We calculated the net spin moment per atom and formation energy for 7 crystals of three elements using PBE in Quantum ESPRESSO, and the results are gathered in the table. The mean atomic mass in the table is taken from the formula, not from the calculations.

| crystal | structure | net moment per atom (μB) | formation energy (eV/atom) | mean atomic mass (u) |
|---|---|---|---|---|
| Fe2Ni3Ag3 | P4mm | 1.04 | 0.214 | 76 |
| FeCo6Ni7 | P4/mmm | 1.29 | 0.117 | 59 |
| KMnI3 | P6_3/mmc | 0.00 | -0.963 | 95 |
| MgCo2O3 | P3m1 | 1.00 | -1.272 | 32 |
| CsMnI3 | P6_3/mmc | 0.00 | -1.055 | 114 |
| Fe3SnPb | R-3m | 1.31 | 0.154 | 99 |
| VCo3N | Pm-3m | 0.96 | 0.042 | 48 |

By and large, the formation energy and the net spin moment per atom rise together here: where the formation energy is higher, the net spin moment per atom is usually larger too. A case that breaks the pattern is KMnI3. Its formation energy of -0.963 eV/atom is higher than the -1.272 eV/atom of MgCo2O3, and yet its net spin moment per atom, at 0.00 μB, is smaller than the 1.00 μB of MgCo2O3. Among these crystals, 3 contain iron. Their mean net spin moment per atom is 1.21 μB, while the rest have a mean net spin moment per atom of 0.49 μB.